This table holds calculated Young's modulus, elastic constant C44 and density for 12 crystals that contain scandium, obtained with r2SCAN in VASP. Whether all of these crystals can be made was not settled by the calculations, and some are known only on paper.

```
crystal,Young's modulus (GPa),C44 (GPa),density (g/cm³)
Sc4AlN5 (I4/m),392.9,184.8,4.2
Sc2InN3 (P-3m1),321.0,107.2,5.8
YScInN3 (P3m1),275.4,93.3,6.2
LaScO3 (cubic perovskite),245.0,78.3,5.8
ScGaO3 (R3c),219.5,80.0,5.1
Sc3InO (Pm-3m),164.4,70.9,5.0
Sc3AlSi (Pm-3m),109.0,28.2,2.6
Sc3AlGe (Pm-3m),106.5,26.7,3.1
ScSb (rock salt),104.2,29.9,5.4
ScGa (CsCl type),95.5,73.4,5.1
Mg2ScCuS4 (I-42m),51.5,28.0,2.7
ScCdPS (R3m),39.5,11.4,3.6
```

For Young's modulus, the extremes were Sc4AlN5 at 392.9 GPa and ScCdPS at 39.5 GPa. Crystals with a higher elastic constant C44 mostly had a higher Young's modulus as well. This did not hold for ScGa and Sc3AlSi. ScGa had a higher elastic constant C44 (73.4 GPa, against 28.2 GPa for Sc3AlSi), and yet its Young's modulus was lower: 95.5 GPa against 109.0 GPa. Taken as a group, the 3 crystals that contain nitrogen averaged 329.8 GPa in Young's modulus, the remaining ones 126.1 GPa.